## Comparison of distance to the site's neighbours, maximum gap near the Fermi level and change in volume per atom across point defects in crystals that contain lead

The table below lists the distance to the site's neighbours, maximum gap near the Fermi level and change in volume per atom of 8 point defects in crystals that contain lead, as calculated with PBE in VASP.

```
crystal    crystal structure                                               defect  mean distance to neighbours (Å)  max. gap near the Fermi level (eV)  change in volume (%)
Ag2PbO2                 C2/c                                             12.5% Zn                            1.882                                 1.4                 -0.45
HfTiPb2O6               Pmm2                           Zr-doped, cell of 40 atoms                            2.122                                 2.4                  0.65
PbS                   I4/mmm      25% Sb, −0.5% biaxial strain in the (001) plane                            2.942                                 0.3                 -1.31
PbSe               rock salt                                             6.25% Ag                            3.000                                 0.3                 -2.14
ZrTiPb2O6               Pmm2                                              16.7% P                            2.808                                 1.4                 18.81
Pb5SeS4                 Immm                                              12.5% P                            2.931                                 0.3                 -1.04
MgPbSeS                   Cm  11.1% Cl, −1.6% biaxial strain in the (11-20) plane                            2.969                                 0.8                  0.47
Pb6Te5Se                C2/m                            P-doped, cell of 24 atoms                            2.988                                 0.6                 -3.02
```

The change in volume per atom ranges from -3.02 % for P-doped Pb6Te5Se to 18.81 % for ZrTiPb2O6 with 16.7% P. If the crystals are compared pairwise, the one with the larger maximum gap near the Fermi level mostly also has the larger change in volume per atom. If P-doped Pb6Te5Se is compared with PbS with 25% Sb, the tendency is seen to be reversed. The maximum gap near the Fermi level of P-doped Pb6Te5Se (0.6 eV) is larger than that of PbS with 25% Sb (0.3 eV), whereas its change in volume per atom (-3.02 %) is smaller than that of PbS with 25% Sb (-1.31 %). Averaged over the 3 crystals that contain oxygen, the change in volume per atom comes to 6.34 %, against -1.41 % for the crystals that do not.